The workflow computed maximum atomic spin moment and gap between filled and empty levels for 7 point defects in crystals that contain nitrogen. It used BLYP as the method and SIESTA 5.4.2 as the program. The results are collected in the following table. The calculations start from structures that had already been relaxed with PBEsol.

```
crystal  crystal structure                                                                 defect  max. spin moment of an atom (μB)  gap between filled and empty levels (eV)
Si3N4               P6_3/m                                           Si vacancy, cell of 27 atoms                             0.817                                     0.000
LiH2N                  I-4                                              C-doped, cell of 32 atoms                             0.670                                     1.333
Al5BN6                  R3                             Al vacancy (site 2 of 3), cell of 47 atoms                             0.643                                     0.628
InAlN2                P3m1                                           In vacancy, cell of 35 atoms                             0.597                                     0.119
Li4NCl                C2/m  Pb-doped, −1.5% biaxial strain in the (10-10) plane, cell of 24 atoms                             0.383                                     0.168
Si2N2O              Cmc2_1                                             Sb-doped, cell of 30 atoms                             0.303                                     0.478
Sc4InN5               I4/m                                           Sc vacancy, cell of 29 atoms                             0.174                                     0.000
```

Knowing the maximum atomic spin moment of a crystal in this table says little about its gap between filled and empty levels.